# Calculated values of volume per atom and density for crystals that contain lithium

We calculated the volume per atom and density of 14 crystals that contain lithium with PET-OMat-S in UPET 0.3.1. The table reports the results. No calculation enters the mean atomic mass. It is derived from the formula of each crystal.

```
crystal        structure  volume per atom (Å³)  mean atomic mass (u)  density (g/cm³)
LiO2                Pnnm                  9.15                 12.98             2.36
LiMg6MnO8         P4/mmm                  9.59                 20.98             3.63
LiMnPO4             Pnma                 11.15                 22.41             3.34
LiTi2O4           spinel                 10.81                 23.81             3.66
Li6CoAs2           P-62m                 14.76                 27.82             3.13
LiSnBO4              I-4                 11.52                 28.64             4.13
LiGaAs2O7             C2                 11.86                 30.77             4.31
Li2Co3SbO8          R-3m                  9.98                 31.46             5.23
Li4LaNbN4           P2/m                 11.50                 31.56             4.56
LiMnSnO4          Pmc2_1                 11.69                 34.94             4.96
LiCu                R-3m                 12.57                 35.24             4.66
LiSc3         Cu3Au type                 23.42                 35.45             2.51
SrCa3LiGaAs4          Cm                 25.42                 58.42             3.82
LiPdPt3             P2/m                 14.88                139.72            15.59
```

- The volume per atom ranges from 9.15 Å³ for LiO2 to 25.42 Å³ for SrCa3LiGaAs4.
- Crystals with a larger volume per atom tend to have a higher mean atomic mass as well.
- Li6CoAs2 and Li4LaNbN4 form an exception. The volume per atom of Li6CoAs2 (14.76 Å³) is larger than that of Li4LaNbN4 (11.50 Å³). Even so, the mean atomic mass of Li6CoAs2 (27.82 u) is lower than that of Li4LaNbN4 (31.56 u).
- A further exception appears when LiMnPO4 is compared with Li2Co3SbO8. Here LiMnPO4 shows the larger volume per atom (11.15 Å³ against 9.98 Å³). Yet its mean atomic mass of 22.41 u is lower than the 31.46 u found for Li2Co3SbO8.
- Li6CoAs2 and LiPdPt3 match closely in volume per atom, at 14.76 Å³ and 14.88 Å³ respectively. Their mean atomic masses, 27.82 u and 139.72 u, do not.
- For the 8 crystals that contain oxygen, the mean volume per atom is 10.72 Å³. It is 17.09 Å³ for all other crystals.